Calculated effective electron mass, effective hole mass and band gap of crystals that contain sulfur

For 9 crystals that contain sulfur, the effective electron mass, effective hole mass and band gap were calculated with TPSS in VASP. The values are given below. The crystal structures had been relaxed beforehand with PBE+D3(BJ). Mean atomic masses are taken from the formulas, not from the calculations.

| crystal | electron mass (mₑ) | hole mass (mₑ) | band gap (eV) | mean atomic mass (u) |
|---|---|---|---|---|
| MoSeS (P6_3mc) | 0.5 | 0.77 | 0.66 | 68.99 |
| TiSnS4 (P-3m1) | 0.7 | 0.65 | 0.31 | 49.14 |
| Ga3InSe2S2 (P3m1) | 0.1 | 0.30 | 1.09 | 68.26 |
| BiSbS3 (C2/m) | 0.2 | 1.83 | 0.57 | 85.38 |
| WSeS (P6_3mc) | 0.5 | 0.70 | 0.80 | 98.29 |
| Al4Se3S (P3m1) | 0.7 | 0.49 | 1.33 | 47.11 |
| In4Se3S (P3m1) | 0.1 | 0.17 | 0.54 | 91.03 |
| InSbS3 (C2/m) | 0.4 | 0.70 | 1.08 | 66.55 |
| InSbS3 (R3m) | 0.3 | 0.68 | 0.78 | 66.55 |

The effective hole mass ranges from 0.17 mₑ for In4Se3S to 1.83 mₑ for BiSbS3. No clear relation between the effective hole mass and the mean atomic mass is seen in this table. A mean effective hole mass of 1.07 mₑ is found for the 3 crystals that contain antimony, against 0.51 mₑ for the rest.